## Values of density of states near the Fermi level and maximum shift of a host atom calculated for point defects in crystals that contain cobalt

For 14 point defects in crystals that contain cobalt, the density of states near the Fermi level and maximum shift of a host atom were calculated with PBEsol. The calculations were performed with Quantum ESPRESSO, and the results are collected in the table.

| crystal | crystal structure | defect | DOS within 0.4 eV of the Fermi level (states/eV per atom) | max. shift of a host atom (Å) |
|---|---|---|---|---|
| CoNi3Si8 | Pm-3m | Ni vacancy, cell of 23 atoms | 0.234 | 0.24 |
| Co3NiSi8 | Cmmm | Co interstitial, cell of 25 atoms | 0.278 | 0.09 |
| V2Co3Si4 | P-3m1 | Co vacancy (next to 8 Si), cell of 35 atoms | 0.526 | 0.07 |
| TiCoSi | P-62m | Si vacancy (next to 3 Co and 6 Ti), cell of 26 atoms | 0.667 | 0.23 |
| MnGaCo2 | Heusler | Ga-on-Co antisite, cell of 32 atoms | 0.679 | 0.08 |
| Co2GeO4 | spinel | Co-on-Ge antisite, cell of 28 atoms | 0.753 | 0.10 |
| AlFe3Co2 | P4/mmm | Fe vacancy (8-fold site), cell of 23 atoms | 0.795 | 0.07 |
| TaCoW2 | F-43m | W vacancy (next to 4 Co and 4 W), cell of 31 atoms | 0.802 | 0.06 |
| VAlFeCo | F-43m | Co-on-Fe antisite, cell of 32 atoms | 0.861 | 0.02 |
| CoO | R-3m | Co vacancy, cell of 27 atoms | 0.865 | 0.19 |
| AlCo | R-3m | Co vacancy, cell of 31 atoms | 0.875 | 0.10 |
| Mn2Co21B6 | Fm-3m | Mn interstitial, cell of 30 atoms | 1.033 | 0.10 |
| MnCoNi6 | P4/mmm | N interstitial, cell of 33 atoms | 1.166 | 0.10 |
| HfCo2 | cubic Laves | Hf vacancy, cell of 23 atoms | 1.242 | 0.44 |

The maximum shift of a host atom is largest for the Hf vacancy in HfCo2 (0.44 Å) and smallest for the Co-on-Fe antisite in VAlFeCo (0.02 Å). For the crystals in the table, the density of states near the Fermi level gives no clear indication of the maximum shift of a host atom. The density of states near the Fermi level of the Co-on-Fe antisite in VAlFeCo is 0.861 states/eV per atom, close to the 0.865 states/eV per atom of the Co vacancy in CoO, whereas the maximum shift of a host atom is 0.02 Å for the Co-on-Fe antisite in VAlFeCo and 0.19 Å for the Co vacancy in CoO.